The table below covers 9 films that contain carbon and gives the density of states near the Fermi level, surface energy, mean nearest-neighbour distance and work function of each. PBEsol calculations in GPAW 26.7.0 supply every value.

```
crystal        crystal structure    film  DOS within 0.2 eV of the Fermi level (states/eV per atom)  surface energy (J/m²)  mean nearest-neighbour distance (Å)  work function (eV)
Ge3C(100)                  P-4m2   5.4 Å                                                        0.3                   1.10                                 2.16               4.821
GeC(001)               rock salt  19.5 Å                                                        0.4                   0.88                                 2.14               4.603
TaVC2(110)                P4/mmm  10.8 Å                                                        0.5                   1.65                                 2.09               3.949
Ta2NbC3(100)                C2/m  20.0 Å                                                        0.3                   1.79                                 2.18               3.717
Si3GeC2(100)               I-4m2   9.8 Å                                                        0.1                   1.14                                 1.96               4.470
TaNbC(11-20)                P3m1   6.2 Å                                                        0.9                   3.65                                 2.10               3.560
WC(001)                     Cmcm   5.9 Å                                                        0.5                   3.56                                 2.01               4.386
HfC(001)               rock salt   9.3 Å                                                        0.2                   1.99                                 2.26               4.092
ZrNbC2(10-10)               R-3m   4.6 Å                                                        0.7                   3.98                                 2.08               4.081
```

The data show a tendency for the work function to fall as the surface energy rises, so crystals with a higher surface energy mostly show a smaller work function. The tendency does not hold for WC(001) and TaVC2(110). Although WC(001) has a higher surface energy (3.56 J/m², against 1.65 J/m² for TaVC2(110)), its work function of 4.386 eV is larger than the 3.949 eV of TaVC2(110). The table's highest surface energy belongs to ZrNbC2(10-10) (3.98 J/m²), its lowest to GeC(001) (0.88 J/m²). For the 3 crystals that contain germanium, the surface energy averages 1.04 J/m², compared with 2.77 J/m² for the rest.